### A comparison of density of states near the Fermi level, substitution energy and change in volume per atom among arsenic-doped crystals that contain germanium

The density of states near the Fermi level, substitution energy and change in volume per atom shown below for 8 arsenic-doped crystals that contain germanium were calculated with PBE, with every run done in VASP.

```
crystal     crystal structure                      defect  DOS within 0.4 eV of the Fermi level (states/eV per atom)  substitution energy (eV)  change in volume (%)
LiBe2GePb              P4/nmm  As-doped, cell of 30 atoms                                                        0.2                    -0.113                 0.896
Si5Ge2C                   R3m  As-doped, cell of 32 atoms                                                        0.1                     0.067                 0.248
NiGe                     Pnma  As-doped, cell of 32 atoms                                                        0.4                     0.083                 0.210
Si2GeC                     Cm  As-doped, cell of 32 atoms                                                        0.1                     0.342                 0.179
PdIrGe                  P-62m  As-doped, cell of 27 atoms                                                        0.7                     0.091                 0.129
Si4Ge2SnC3                R3m  As-doped, cell of 30 atoms                                                        0.2                     0.006                 0.118
V6OsGe                   Pm-3  As-doped, cell of 32 atoms                                                        0.9                    -0.180                -0.072
CoMoGe                  P-62m  As-doped, cell of 27 atoms                                                        1.0                    -0.155                -0.121
```

On the whole, the higher the density of states near the Fermi level, the smaller the change in volume per atom. The trend has exceptions. As-doped LiBe2GePb has a higher density of states near the Fermi level than As-doped Si2GeC (0.2 states/eV per atom against 0.1 states/eV per atom), yet its change in volume per atom, 0.896 %, is larger than that of As-doped Si2GeC, 0.179 %. For the other crystals the mean density of states near the Fermi level is 0.6 states/eV per atom, whereas the 3 crystals that contain silicon average 0.1 states/eV per atom.